## Table of density, band gap, formation energy and lattice parameter a, crystals of space group P3m1 that contain boron

Here are density, band gap, formation energy and lattice parameter a of 6 crystals of space group P3m1 that contain boron. Every number comes from a WC calculation in GPAW.

| crystal | density (g/cm³) | band gap (eV) | formation energy (eV/atom) | a (Å) |
|---|---|---|---|---|
| HfWB | 14.23 | 0.000 | -0.23 | 3.15 |
| GaBSbN | 5.97 | 0.000 | 0.07 | 3.45 |
| InBP2 | 4.40 | 0.000 | 0.14 | 3.60 |
| GaBPN | 4.37 | 0.395 | -0.44 | 3.20 |
| GaBP2 | 3.73 | 0.177 | -0.12 | 3.51 |
| AlBP2 | 2.62 | 0.300 | -0.22 | 3.49 |

The substitution series AlBP2 0.300 eV, GaBP2 0.177 eV, InBP2 0.000 eV shows band gap falling with every step down the group. In most cases, the crystal with the larger band gap has the lower density. GaBPN and GaBP2 do not fit the tendency. The band gap of GaBPN is larger (0.395 eV against 0.177 eV), while its density is higher (4.37 g/cm³ against 3.73 g/cm³).

With WC, band gaps are usually smaller than the measured values.